### Crystals of space group P3m1 that contain nitrogen compared by lattice parameter a, minimum optical phonon frequency and elastic constant C33

The rows hold 19 crystals of space group P3m1 that contain nitrogen. Their lattice parameter a, minimum optical phonon frequency and elastic constant C33 are calculated values, obtained with PET-MAD-S 1.6 in UPET. The mean atomic mass is not a calculated result. It follows from the formula.

```
crystal      a (Å)  min. optical phonon at Γ (cm⁻¹)  C33 (GPa)  mean atomic mass (u)
Ta2WCN2      2.943                              117      693.8                 97.63
MgSnN2       3.422                              141      214.3                 42.76
B3P2N        3.028                              211      559.0                 18.06
AlWCN        3.080                              160      519.5                 59.21
Zr3WMo2N6    3.018                               76      552.9                 61.12
YAlN2        3.480                              176      210.1                 35.98
Al2In4As3N3  3.786                               30      173.6                 65.00
HfMoCN       3.023                              139      539.8                 75.11
TiMoCN       2.927                              183      529.1                 42.46
GaIn5SbN5    3.434                               18       66.3                 69.63
ScAl5N6      3.164                               84      326.3                 21.99
TaRuN2       3.255                              102      295.6                 77.51
NbMo3C2N2    2.911                              104      559.0                 54.10
AlIn2B5N8    2.860                               54      700.8                 26.42
ZrHf3Nb2N6   3.219                               70      327.0                 74.71
AlGa2N3      3.151                              127      423.4                 34.74
YGa5N6       3.269                               27      337.5                 43.46
ZrMoCN       3.042                              138      536.0                 53.30
MgGeN2       3.205                              172      311.1                 31.24
```

At the top for elastic constant C33 stands AlIn2B5N8, with 700.8 GPa. At the bottom stands GaIn5SbN5, with 66.3 GPa. Sort the rows by lattice parameter a, and the elastic constant C33 mostly falls.

One exception is B3P2N. Its lattice parameter a is larger than that of TiMoCN, 3.028 Å against 2.927 Å. Yet its elastic constant C33 is higher, 559.0 GPa against 529.1 GPa. Replacing one element by the next in its group gives TiMoCN 529.1 GPa, ZrMoCN 536.0 GPa, HfMoCN 539.8 GPa. The elastic constant C33 increases each time.

Whether each of these crystals can be made is not shown by such calculations. Some are purely hypothetical.